Calculated minimum direct gap and bulk modulus of 10 crystals of space group P3m1 are collected in the table. All values were obtained with PBEsol in VASP.

```json
[
  {"crystal": "Mg4Se3S", "minimum direct gap (eV)": 2.654, "bulk modulus (GPa)": 50.13},
  {"crystal": "Mg3Se2S", "minimum direct gap (eV)": 2.558, "bulk modulus (GPa)": 51.05},
  {"crystal": "Ca2PCl", "minimum direct gap (eV)": 2.030, "bulk modulus (GPa)": 39.13},
  {"crystal": "GaB2As2P", "minimum direct gap (eV)": 1.279, "bulk modulus (GPa)": 108.41},
  {"crystal": "CdSiCS", "minimum direct gap (eV)": 0.756, "bulk modulus (GPa)": 120.79},
  {"crystal": "Zn2PI", "minimum direct gap (eV)": 0.740, "bulk modulus (GPa)": 32.89},
  {"crystal": "MgZnHgTe3", "minimum direct gap (eV)": 0.426, "bulk modulus (GPa)": 41.80},
  {"crystal": "BaGaSnH", "minimum direct gap (eV)": 0.319, "bulk modulus (GPa)": 42.24},
  {"crystal": "MgHgTe2", "minimum direct gap (eV)": 0.264, "bulk modulus (GPa)": 38.74},
  {"crystal": "In6AsP5", "minimum direct gap (eV)": 0.264, "bulk modulus (GPa)": 64.87}
]
```

No systematic trend connects the bulk modulus with the minimum direct gap in the table. Ca2PCl and MgHgTe2 have nearly the same bulk modulus (39.13 GPa and 38.74 GPa) but clearly different values of the minimum direct gap (2.030 eV and 0.264 eV).